## Ionisation energy and minimum direct gap across films that contain selenium

The table below covers 7 films that contain selenium and gives the ionisation energy and minimum direct gap of each. PBEsol+D3(BJ) calculations in SIESTA 5.4.2 supply every value. A prior relaxation with PBE provides the crystal structures for these calculations.

```
crystal,crystal structure,film,ionisation energy (eV),minimum direct gap (eV)
MgZn3Se2S2(11-20),P3m1,4.0 Å,6.3,3.23
Mg2SeS(11-20),R3m,8.3 Å,6.2,2.96
Zn3Se2S(11-20),P3m1,8.0 Å,6.0,2.24
CdHgTeSe(11-20),P3m1,4.5 Å,5.5,2.09
Zn5TeSeS3(100),Imm2,8.0 Å,5.1,1.65
Cd5Te2Se3(100),Imm2,9.0 Å,5.6,1.47
In2SeS2(100),C2,14.8 Å,5.9,0.50
```

A higher ionisation energy generally goes with a larger minimum direct gap in this table. The tendency does not hold for In2SeS2(100) and CdHgTeSe(11-20). Although In2SeS2(100) has a higher ionisation energy (5.9 eV, against 5.5 eV for CdHgTeSe(11-20)), its minimum direct gap of 0.50 eV is smaller than the 2.09 eV of CdHgTeSe(11-20). Averaged over the 3 crystals that contain tellurium, the ionisation energy comes to 5.4 eV. The other crystals give a mean of 6.1 eV. At 6.3 eV, the ionisation energy of MgZn3Se2S2(11-20) is the highest in the table. Zn5TeSeS3(100) sits at the other end with 5.1 eV.